Calculations with r2SCAN+SOC in VASP were performed for 7 crystals that contain nitrogen, and the resulting band gap and mean nearest-neighbour distance are collected in the table below. The mean atomic mass is included for reference. It is obtained from the formula, not from the calculations.

\begin{tabular}{lrrrr}
\hline
crystal & structure & mean atomic mass (u) & band gap (eV) & mean nearest-neighbour distance (Å) \\
\hline
NaCNO & R3m & 16 & 5.0 & 1.5044 \\
GaB2PN2 & P3m1 & 25 & 1.0 & 1.6526 \\
YN & rock salt & 51 & 0.6 & 2.4483 \\
InB2PN2 & P3m1 & 33 & 0.5 & 1.6694 \\
AlB2PN2 & P3m1 & 18 & 0.3 & 1.6542 \\
InN & zinc blende & 64 & 0.0 & 2.1666 \\
HfMoN2 & P-6m2 & 76 & 0.0 & 2.1929 \\
\hline
\end{tabular}

The largest mean nearest-neighbour distance in the table is found for YN (2.4483 Å), the smallest for NaCNO (1.5044 Å). Crystals with a larger mean nearest-neighbour distance mostly have a higher mean atomic mass as well.

This does not hold for YN and InN. The mean nearest-neighbour distance of YN is larger (2.4483 Å against 2.1666 Å), but its mean atomic mass is lower (51 u against 64 u). Along AlB2PN2 1.6542 Å, GaB2PN2 1.6526 Å, InB2PN2 1.6694 Å, where only one element moves down its group, the mean nearest-neighbour distance does not follow a single direction.